Table of volume per atom and electronic permittivity across crystals that contain aluminium

For 12 crystals that contain aluminium we calculated the volume per atom and electronic permittivity with PBEsol, using VASP. The results are collected in the table below. The mean atomic mass in the table is not a calculated result. It follows directly from the formula.

| crystal | volume per atom (Å³) | electronic relative permittivity | mean atomic mass (u) |
|---|---|---|---|
| YAlAsP (R3m) | 26.46 | 9.42 | 55 |
| Al2GaAs2P (Cm) | 21.98 | 10.13 | 51 |
| AlGaCdS4 (I-4) | 22.08 | 5.73 | 48 |
| Y2AlInN4 (P2/m) | 12.39 | 8.34 | 47 |
| Al5As4P (I-4) | 22.40 | 9.29 | 47 |
| YAlGaInN4 (Cm) | 13.69 | 6.70 | 45 |
| CsAlF4 (P4/mmm) | 14.92 | 2.28 | 39 |
| CaLaAlO4 (I4mm) | 11.94 | 4.32 | 39 |
| Al2GaInN4 (Pm) | 11.87 | 5.64 | 37 |
| Al2GaInN4 (I-4) | 11.79 | 5.65 | 37 |
| Al2GaInO6 (P-3m1) | 10.26 | 3.90 | 33 |
| Al2GaB3N6 (Cm) | 8.22 | 5.07 | 20 |

The electronic permittivity spans a range from 2.28 for CsAlF4 up to 10.13 for Al2GaAs2P. In most rows, a higher electronic permittivity is paired with a higher mean atomic mass. Treat this as a tendency, not a rule. When Al2GaB3N6 and CsAlF4 are compared, the tendency is reversed: Al2GaB3N6 has the higher electronic permittivity, 5.07 against 2.28, yet its mean atomic mass is lower, 20 u against 39 u. Splitting the table by whether the crystals contain phosphorus gives a mean electronic permittivity of 9.61 for those 3 crystals and 5.29 for the rest.